# Computed mean nearest-neighbour distance and layer spacing for sheets that contain selenium

Below are 12 sheets that contain selenium. Their mean nearest-neighbour distance and layer spacing were calculated with LDA. The program was CP2K.

\begin{tabular}{lrrr}
\hline
crystal & form & mean nearest-neighbour distance (Å) & layer spacing (Å) \\
\hline
AlSe & 5 layers & 2.44 & 5.362 \\
TiSeS & 5 layers & 2.42 & 5.737 \\
SnSeS & 5 layers & 2.61 & 5.749 \\
Ti2SeS3 & 2 layers & 2.39 & 5.879 \\
Mo2SeS3 & 3 layers & 2.40 & 6.118 \\
MoTeSe & turned 180°, Te over Mo & 2.58 & 6.658 \\
GaTlSeS & 2 layers & 2.50 & 7.880 \\
GaSe & 4 layers & 2.43 & 7.925 \\
Bi2Se3 & 2 layers & 2.88 & 9.323 \\
Sb2Te2Se & 3 layers & 2.94 & 9.653 \\
GeBi2Te2Se2 & 2 layers & 2.90 & 13.251 \\
Sc2GeTe2Se2 & turned 180°, Se over Se & 2.68 & 13.630 \\
\hline
\end{tabular}

The largest layer spacing in the table belongs to Sc2GeTe2Se2, at 13.630 Å. The smallest belongs to AlSe, at 5.362 Å. Crystals with a larger layer spacing mostly have a larger mean nearest-neighbour distance as well. The tendency does not hold for GaSe and SnSeS. The layer spacing of GaSe is 7.925 Å, that of SnSeS is 5.749 Å. The mean nearest-neighbour distance of GaSe is 2.43 Å, that of SnSeS is 2.61 Å, so it is smaller for GaSe. 4 crystals in the table contain tellurium. Their mean layer spacing is 10.798 Å. The mean for the others is 6.747 Å.